## The effective hole mass, minimum direct gap and effective electron mass of crystals that contain lutetium

The table lists the calculated effective hole mass, minimum direct gap and effective electron mass of 9 crystals that contain lutetium, obtained at the r2SCAN level with VASP. The calculations started from structures that had already been relaxed with PBEsol. The average atomic mass came from the formula alone, not from the calculations.

| crystal | structure | mean atomic mass (u) | hole mass (mₑ) | minimum direct gap (eV) | electron mass (mₑ) |
|---|---|---|---|---|---|
| LaLuO3 | P3m1 | 72.38 | 1.2 | 4.90 | 1.091 |
| LaLuO3 | Pnma | 72.38 | 1.2 | 4.76 | 2.044 |
| LuYAl2O6 | P4/mmm | 41.38 | 0.8 | 4.18 | 0.469 |
| LuYO3 | R-3c | 62.37 | 0.9 | 3.70 | 0.492 |
| LaLuSc2O6 | P-3m1 | 49.98 | 1.9 | 3.57 | 0.924 |
| Lu2GaInO6 | P-6m2 | 63.05 | 1.1 | 3.16 | 0.378 |
| LaLu2YO6 | P4/mmm | 67.38 | 0.7 | 2.50 | 0.701 |
| RbLuTe2 | R-3m | 128.91 | 0.3 | 2.49 | 0.435 |
| LuScInN3 | I4mm | 62.79 | 0.4 | 0.84 | 0.295 |

Crystals with a larger effective electron mass mostly had a larger minimum direct gap as well. The tendency did not hold for LaLuSc2O6 and LuYAl2O6. Although LaLuSc2O6 had the larger effective electron mass, 0.924 mₑ against 0.469 mₑ, its minimum direct gap was smaller (3.57 eV against 4.18 eV). No crystal in the table exceeded the effective electron mass of LaLuO3 (Pnma), which came to 2.044 mₑ, and none fell below the 0.295 mₑ of LuScInN3.